**Ionisation energy and band gap for a set of films that contain selenium**

RPBE calculations in GPAW give the ionisation energy and band gap of the 10 films that contain selenium listed here. The structures were relaxed beforehand with PBEsol.

| crystal | crystal structure | film | ionisation energy (eV) | band gap (eV) |
|---|---|---|---|---|
| Sn2PbTe2Se(11-20) | P3m1 | 4.4 Å | 4.490 | 1.0 |
| Sn2SeS(100) | Pmn2_1 | 6.2 Å | 4.767 | 0.7 |
| Zn3Te2Se(11-20) | P3m1 | 6.3 Å | 5.223 | 1.8 |
| Zn6TeSe3S2(100) | C2 | 6.0 Å | 5.315 | 1.8 |
| In2SeS(100) | Pmn2_1 | 4.0 Å | 5.364 | 1.3 |
| Hg2SeS(11-20) | P3m1 | 6.4 Å | 5.526 | 1.3 |
| CdSe(10-10) | wurtzite | 11.2 Å | 5.564 | 1.3 |
| Zn4CdSe4S(100) | Imm2 | 6.0 Å | 5.618 | 2.1 |
| MgZnSe2(11-20) | R3m | 6.1 Å | 5.722 | 2.4 |
| MgCdSe2(110) | I-42d | 10.6 Å | 5.901 | 2.1 |

As a rule, where the band gap is larger, the ionisation energy is higher too. Exceptions exist. For Zn3Te2Se(11-20), the band gap is 1.8 eV and the ionisation energy 5.223 eV, for Hg2SeS(11-20) they are 1.3 eV and 5.526 eV, so the band gap of Zn3Te2Se(11-20) is larger while its ionisation energy is lower. At 2.4 eV, the band gap of MgZnSe2(11-20) is the largest in the table. At 0.7 eV, that of Sn2SeS(100) is the smallest.